Electron affinity, ionisation energy and mean nearest-neighbour distance for a set of films that contain carbon

Listed: electron affinity, ionisation energy and mean nearest-neighbour distance of 10 films that contain carbon, computed with r2SCAN in GPAW 26.7.0.

| crystal | crystal structure | film | electron affinity (eV) | ionisation energy (eV) | mean nearest-neighbour distance (Å) |
|---|---|---|---|---|---|
| HfC(0001) | P6_3/mmc | 11.6 Å | 3.52 | 4.04 | 2.22 |
| SiGe2C(11-20) | P3m1 | 7.1 Å | 4.55 | 4.83 | 2.05 |
| Si3C(11-20) | P3m1 | 8.4 Å | 4.51 | 4.81 | 1.99 |
| HfSiC2(11-20) | P3m1 | 6.7 Å | 2.43 | 3.82 | 1.90 |
| Rb2CO3(10-11) | P6_3/mcm | 4.1 Å | 0.35 | 3.69 | 1.80 |
| SrC2(110) | I4/mmm | 5.8 Å | 2.49 | 4.84 | 1.76 |
| LiC(100) | Immm | 5.4 Å | 2.35 | 6.18 | 1.71 |
| CaC2(001) | I4/mmm | 12.7 Å | 4.30 | 6.29 | 1.69 |
| Si2GeC5(010) | Cm | 6.0 Å | 4.71 | 5.28 | 1.63 |
| MgC2(001) | I4/mmm | 14.1 Å | 4.52 | 6.99 | 1.57 |

The ionisation energy ranges from 3.69 eV for Rb2CO3(10-11) to 6.99 eV for MgC2(001). A higher ionisation energy mostly goes with a smaller mean nearest-neighbour distance here. The trend is not followed by SiGe2C(11-20) and Rb2CO3(10-11). The ionisation energy of SiGe2C(11-20) is higher (4.83 eV, against 3.69 eV for Rb2CO3(10-11)), while the mean nearest-neighbour distance of SiGe2C(11-20), at 2.05 Å, is larger than the 1.80 Å of Rb2CO3(10-11).